# Calculated basal-plane product of resistivity and mean free path, Drude plasma energy and volume per atom for crystals of space group P4/nmm

Values of basal-plane product of resistivity and mean free path, Drude plasma energy and volume per atom were calculated for 11 crystals of space group P4/nmm using r2SCAN in the unnamed plane-wave code and are tabulated here. Mean atomic masses are taken from the chemical formulas, not from the calculations.

```json
[
  {"crystal": "AlCu2", "basal-plane product of resistivity and mean free path (×10⁻¹⁶ Ω m²)": 5.759, "mean atomic mass (u)": 51.4, "Drude plasma energy (eV)": 9.454, "volume per atom (Å³)": 13.28},
  {"crystal": "TaAu", "basal-plane product of resistivity and mean free path (×10⁻¹⁶ Ω m²)": 7.356, "mean atomic mass (u)": 189.0, "Drude plasma energy (eV)": 4.600, "volume per atom (Å³)": 17.52},
  {"crystal": "NbSiC", "basal-plane product of resistivity and mean free path (×10⁻¹⁶ Ω m²)": 8.558, "mean atomic mass (u)": 44.3, "Drude plasma energy (eV)": 8.347, "volume per atom (Å³)": 11.89},
  {"crystal": "VAu", "basal-plane product of resistivity and mean free path (×10⁻¹⁶ Ω m²)": 9.969, "mean atomic mass (u)": 124.0, "Drude plasma energy (eV)": 4.336, "volume per atom (Å³)": 15.48},
  {"crystal": "GaAu", "basal-plane product of resistivity and mean free path (×10⁻¹⁶ Ω m²)": 11.870, "mean atomic mass (u)": 133.3, "Drude plasma energy (eV)": 6.855, "volume per atom (Å³)": 17.57},
  {"crystal": "ZrAu", "basal-plane product of resistivity and mean free path (×10⁻¹⁶ Ω m²)": 12.208, "mean atomic mass (u)": 144.1, "Drude plasma energy (eV)": 4.488, "volume per atom (Å³)": 19.92},
  {"crystal": "LaRuSi", "basal-plane product of resistivity and mean free path (×10⁻¹⁶ Ω m²)": 17.515, "mean atomic mass (u)": 89.4, "Drude plasma energy (eV)": 3.526, "volume per atom (Å³)": 21.62},
  {"crystal": "NiPdGe", "basal-plane product of resistivity and mean free path (×10⁻¹⁶ Ω m²)": 25.882, "mean atomic mass (u)": 79.2, "Drude plasma energy (eV)": 3.401, "volume per atom (Å³)": 13.49},
  {"crystal": "TaSiP", "basal-plane product of resistivity and mean free path (×10⁻¹⁶ Ω m²)": 32.452, "mean atomic mass (u)": 80.0, "Drude plasma energy (eV)": 2.613, "volume per atom (Å³)": 15.08},
  {"crystal": "TaSiAs", "basal-plane product of resistivity and mean free path (×10⁻¹⁶ Ω m²)": 34.547, "mean atomic mass (u)": 94.7, "Drude plasma energy (eV)": 2.735, "volume per atom (Å³)": 16.09},
  {"crystal": "TaSiSb", "basal-plane product of resistivity and mean free path (×10⁻¹⁶ Ω m²)": 38.681, "mean atomic mass (u)": 110.3, "Drude plasma energy (eV)": 2.473, "volume per atom (Å³)": 18.19}
]
```

The basal-plane product of resistivity and mean free path mostly decreases as the Drude plasma energy increases, with some exceptions. Compare NbSiC and TaAu: the Drude plasma energy is 8.347 eV for NbSiC and 4.600 eV for TaAu, so NbSiC has the higher Drude plasma energy. Its basal-plane product of resistivity and mean free path is nevertheless larger, at 8.558 ×10⁻¹⁶ Ω m² against 7.356 ×10⁻¹⁶ Ω m². The basal-plane product of resistivity and mean free path ranges from 5.759 ×10⁻¹⁶ Ω m² for AlCu2 to 38.681 ×10⁻¹⁶ Ω m² for TaSiSb.